### Calculated band gaps of crystals that contain gallium

The table lists the band gaps of 8 crystals that contain gallium, calculated with r2SCAN in VASP. All structures used here had first been relaxed with PBEsol. The mean atomic mass is not a result of the calculations but follows directly from the formula.

```
crystal     structure  mean atomic mass (u)  band gap (eV)
AlGa2In3N6       P3m1                    50            0.4
Ga5In2P7          R3m                    57            1.4
YGaRu3Bi        P-6m2                   112            0.0
Al2GaBP4           Cm                    32            0.9
Mn2GaPt          Pmmm                    94            0.0
Ga5As3P2          R3m                    64            1.4
Al2GaInN4       P-42m                    37            2.4
AlGa2Sb3           Cm                    89            0.6
```

A larger band gap is, for the most part, accompanied by a lower mean atomic mass. Ga5As3P2 and AlGa2In3N6 depart from this pattern. The band gap is larger for Ga5As3P2 (1.4 eV) than for AlGa2In3N6 (0.4 eV), yet the mean atomic mass of Ga5As3P2, at 64 u, is higher than the 50 u found for AlGa2In3N6. Taking the 3 crystals that contain indium as a group, their mean band gap is 1.4 eV, against 0.6 eV for all others.